The table lists the maximum zone-centre phonon frequency without LO shift and Poisson's ratio of 17 crystals of space group R32. All values were calculated with MACE-MPA-0 in MACE.

| crystal | max. phonon at Γ, no LO shift (cm⁻¹) | Poisson's ratio |
|---|---|---|
| SrSc2B2O7 | 1180 | 0.3735 |
| AlInSe3 | 252 | 0.3623 |
| Ta2CuHgO6 | 811 | 0.3343 |
| ZnSiO3 | 784 | 0.3314 |
| ScCrO3 | 627 | 0.3068 |
| Sc5BN6 | 736 | 0.3485 |
| Sc2TiAlO6 | 755 | 0.3615 |
| CrCoO3 | 557 | 0.2760 |
| Ni5Sn | 260 | 0.3390 |
| CrFeO3 | 449 | 0.2552 |
| CdSnO3 | 600 | 0.3465 |
| ScFeO3 | 596 | 0.3252 |
| MgGeO3 | 670 | 0.2636 |
| GaInSe3 | 192 | 0.4453 |
| PtRh5B6 | 500 | 0.3479 |
| Mn6TeSe5 | 171 | 0.2921 |
| LiAgBi2O6 | 544 | 0.3411 |

No crystal in the table has a Poisson's ratio above that of GaInSe3, which is 0.4453. None has a Poisson's ratio below that of CrFeO3, which is 0.2552. Knowing the maximum zone-centre phonon frequency without LO shift of a crystal here says little about its Poisson's ratio. The mean Poisson's ratio is 0.2793 for the 3 crystals that contain chromium. It is 0.3437 for all other crystals.